Calculated mean nearest-neighbour distance, degree of spin polarisation near the Fermi level and density of crystals that contain copper

For 7 crystals that contain copper, the mean nearest-neighbour distance, degree of spin polarisation near the Fermi level and density were calculated with PBEsol. The calculations were run in VASP, and the results are collected in the table below.

```
crystal,structure,mean nearest-neighbour distance (Å),degree of spin polarisation (%),density (g/cm³)
Mn2CoCuGe2,P-6m2,2.40,13,8.60
CoCu5,P-3m1,2.50,40,9.32
Ca2FeCuO4,P4/mmm,2.04,54,4.74
Co3Cu,P-3m1,2.42,57,9.43
Co2NiCu4Ir,P4/mmm,2.44,57,11.36
CoNi2Cu,P3m1,2.44,68,9.38
LaSmCu2Rh2,Imm2,2.69,73,9.97
```

In general, the degree of spin polarisation near the Fermi level rises with the density, though not in every case. The tendency does not hold for Co2NiCu4Ir and CoNi2Cu. Of the two, Co2NiCu4Ir has the higher density, at 11.36 g/cm³ compared with 9.38 g/cm³. Its degree of spin polarisation near the Fermi level, however, is lower: 57 % compared with 68 %. The density hardly separates CoCu5 (9.32 g/cm³) from CoNi2Cu (9.38 g/cm³). The degree of spin polarisation near the Fermi level does, with 40 % against 68 %.

Whether each of these crystals can actually be made is not shown by such calculations. Some are known only on paper.